Calculated with r2SCAN+D3(BJ) in VASP 6.6.1, the density of states near the Fermi level and maximum atomic spin moment of 8 point defects in crystals that contain vanadium are collected in the table below.

| crystal | crystal structure | defect | DOS within 0.4 eV of the Fermi level (states/eV per atom) | max. spin moment of an atom (μB) |
|---|---|---|---|---|
| VSnSe2S2 | P-3m1 | Al-doped, cell of 24 atoms | 0.431 | 1.266 |
| VWS4 | P-6m2 | S vacancy (next to 3 W), cell of 23 atoms | 0.212 | 1.001 |
| VWTe2S2 | P-6m2 | Sb-doped, cell of 24 atoms | 0.418 | 1.297 |
| VMoSe2S2 | P-6m2 | V-on-Mo antisite, cell of 24 atoms | 0.395 | 1.040 |
| VS2 | P6_3/mmc | Sc-doped, cell of 24 atoms | 0.312 | 1.046 |
| ZrVSe2S2 | P-3m1 | N-doped, cell of 24 atoms | 0.395 | 1.307 |
| VMoTe3Se | P3m1 | Sb-doped, cell of 24 atoms | 0.458 | 1.253 |
| VWSe2S2 | P3m1 | 25% P | 0.270 | 1.035 |

At 0.458 states/eV per atom, the density of states near the Fermi level of Sb-doped VMoTe3Se is the highest in the set, and at 0.212 states/eV per atom, that of the S vacancy in VWS4 is the lowest. Where the density of states near the Fermi level is higher, the maximum atomic spin moment is usually larger too. Compare Sb-doped VMoTe3Se with N-doped ZrVSe2S2: the density of states near the Fermi level is 0.458 states/eV per atom against 0.395 states/eV per atom, while the maximum atomic spin moment is 1.253 μB against 1.307 μB, so Sb-doped VMoTe3Se has the smaller maximum atomic spin moment despite the higher density of states near the Fermi level. Of the crystals listed, 3 contain tungsten. Their mean density of states near the Fermi level is 0.300 states/eV per atom, while that of the others is 0.398 states/eV per atom.